# Computed longitudinal speed of sound, shear modulus and Fermi velocity of crystals that contain nickel

This entry collects longitudinal speed of sound, shear modulus and Fermi velocity of 6 crystals that contain nickel, each obtained with vdW-DF-C09 in SIESTA 5.4.2.

```
crystal   structure  longitudinal speed of sound (km/s)  shear modulus (GPa)  mean Fermi velocity (×10⁵ m/s)
NiAuBi2       P-3m1                               3.224                 27.0                            6.01
FeNiPd2        P2/m                               5.540                 82.0                            2.98
NiRuBi2       P-3m1                               3.796                 42.8                            4.90
Ni2CN        P4/mmm                               7.413                 76.9                            3.40
Ni3Si    Cu3Au type                               6.816                110.4                            1.68
ZnNiBi2       P-3m1                               3.455                 33.8                            6.48
```

The Fermi velocity tends to run against the shear modulus: a higher shear modulus usually comes with a lower Fermi velocity. Compare ZnNiBi2 with NiAuBi2: the shear modulus is 33.8 GPa against 27.0 GPa, while the Fermi velocity is 6.48 ×10⁵ m/s against 6.01 ×10⁵ m/s, so the Fermi velocity of ZnNiBi2 is higher despite its higher shear modulus.